### Computed median optical transition energy, onset of strong absorption and effective electron mass across crystals that contain zirconium

So far, 7 crystals that contain zirconium have been calculated with r2SCAN in VASP 6.6.1, and their median optical transition energy, onset of strong absorption and effective electron mass are listed in the table.

| crystal | structure | median optical transition energy (eV) | onset of absorption above 10 per μm (eV) | electron mass (mₑ) |
|---|---|---|---|---|
| PbZrO3 | cubic perovskite | 6.36 | 3.60 | 0.29 |
| ZrSnPb2O6 | P4/mmm | 6.48 | 3.93 | 0.30 |
| ZrGe2SnO6 | P4/mmm | 4.82 | 2.95 | 0.31 |
| Sr2ZrSnO6 | P4/mmm | 9.20 | 5.11 | 0.33 |
| SrCaZr2O6 | P4/mmm | 8.46 | 4.88 | 0.52 |
| Ca2ZrTiO6 | P4/mmm | 7.20 | 3.78 | 0.64 |
| Zr3HfO8 | I-42m | 8.85 | 5.04 | 0.87 |

- As a rule, a higher onset of strong absorption goes along with a higher median optical transition energy in this table.
- Against this trend, ZrSnPb2O6 has a higher onset of strong absorption than Ca2ZrTiO6 (3.93 eV and 3.78 eV), but its median optical transition energy of 6.48 eV is lower than the 7.20 eV of Ca2ZrTiO6.
- The highest onset of strong absorption in the table belongs to Sr2ZrSnO6, at 5.11 eV, and the lowest to ZrGe2SnO6, at 2.95 eV.